Each row of the table is one of 12 crystals of space group R3. The columns hold density, formation energy and band gap. These were obtained from calculations with PBEsol in the unnamed plane-wave code.

```json
[
  {"crystal": "SrGaSb", "density (g/cm³)": 5.17, "formation energy (eV/atom)": -0.486, "band gap (eV)": 0.0},
  {"crystal": "SrGeSb", "density (g/cm³)": 5.18, "formation energy (eV/atom)": -0.447, "band gap (eV)": 0.0},
  {"crystal": "LaSc2GaO6", "density (g/cm³)": 5.52, "formation energy (eV/atom)": -3.132, "band gap (eV)": 4.4},
  {"crystal": "AlGaIn2Se6", "density (g/cm³)": 5.76, "formation energy (eV/atom)": -0.528, "band gap (eV)": 0.0},
  {"crystal": "Al4CoNi3", "density (g/cm³)": 5.96, "formation energy (eV/atom)": -0.584, "band gap (eV)": 0.0},
  {"crystal": "Ti2FeRuO6", "density (g/cm³)": 6.05, "formation energy (eV/atom)": -2.176, "band gap (eV)": 0.6},
  {"crystal": "Mg2HfGeO6", "density (g/cm³)": 6.22, "formation energy (eV/atom)": -2.675, "band gap (eV)": 4.0},
  {"crystal": "Ce2SnPbO6", "density (g/cm³)": 7.14, "formation energy (eV/atom)": -2.408, "band gap (eV)": 1.3},
  {"crystal": "Co3PdSi3Ge", "density (g/cm³)": 7.81, "formation energy (eV/atom)": -0.508, "band gap (eV)": 0.0},
  {"crystal": "LiTa2AgO6", "density (g/cm³)": 8.33, "formation energy (eV/atom)": -2.372, "band gap (eV)": 2.3},
  {"crystal": "CrWN2", "density (g/cm³)": 12.19, "formation energy (eV/atom)": -0.528, "band gap (eV)": 0.0},
  {"crystal": "Cr2W3MoN6", "density (g/cm³)": 12.43, "formation energy (eV/atom)": -0.506, "band gap (eV)": 0.0}
]
```

- No clear tendency links the formation energy to the density in these data.
- The highest density in the table is that of Cr2W3MoN6, 12.43 g/cm³. The lowest is that of SrGaSb, 5.17 g/cm³.
- The 3 crystals that contain gallium have a mean density of 5.48 g/cm³. The other crystals have a mean density of 7.92 g/cm³.
- The formation energy is almost equal for Co3PdSi3Ge (-0.508 eV/atom) and Cr2W3MoN6 (-0.506 eV/atom). The density, however, is 7.81 g/cm³ for the first and 12.43 g/cm³ for the second.